The table below gives the maximum shift of a host atom, outward shift of the neighbours, defect formation energy and density of states near the Fermi level of 9 point defects in crystals that contain carbon, calculated with r2SCAN in VASP.

| crystal | crystal structure | defect | max. shift of a host atom (Å) | mean outward shift of neighbours (Å) | defect formation energy (eV) | DOS within 0.4 eV of the Fermi level (states/eV per atom) |
|---|---|---|---|---|---|---|
| HfTiC2 | R-3m | Ti-on-Hf antisite, cell of 28 atoms | 0.045 | 0.0 | 0.3 | 0.14 |
| TaVC | P3m1 | V-on-Ta antisite, cell of 27 atoms | 0.029 | 0.0 | 0.2 | 0.44 |
| Hf2TiCN2 | P3m1 | N vacancy (next to 6 Hf), cell of 23 atoms | 0.029 | 0.0 | 3.9 | 0.31 |
| Hf2Ti2CN3 | R3m | Hf-on-Ti antisite (next to 6 N), cell of 32 atoms | 0.044 | 0.0 | -0.2 | 0.31 |
| Ti2CN | R-3m | N vacancy, cell of 31 atoms | 0.064 | 0.1 | 3.2 | 0.32 |
| Zr3TiC4 | Pm-3m | C vacancy (next to 6 Zr), cell of 31 atoms | 0.065 | 0.1 | 1.5 | 0.18 |
| Ta2VC3 | I4/mmm | C vacancy (next to 5 Ta and 1 V), cell of 29 atoms | 0.167 | 0.1 | 0.7 | 0.44 |
| Hf2Ti4C3N3 | Cm | C vacancy (next to 1 Hf and 5 Ti), cell of 35 atoms | 0.140 | 0.1 | 1.3 | 0.28 |
| ZrHfCN | P3m1 | Hf vacancy, cell of 35 atoms | 0.172 | 0.1 | 6.3 | 0.28 |

The N vacancy in Ti2CN and the C vacancy in Zr3TiC4 are practically level in maximum shift of a host atom, with 0.064 Å and 0.065 Å, yet their density of states near the Fermi level differs clearly, being 0.32 states/eV per atom for the former and 0.18 states/eV per atom for the latter. In this table the maximum shift of a host atom and the density of states near the Fermi level vary without any obvious connection to one another. Splitting the table, the 6 entries that contain titanium average 0.26 states/eV per atom in density of states near the Fermi level, compared with 0.39 states/eV per atom for the others. All defects are taken as neutral, with energies referred to exchange of atoms with the pure elements.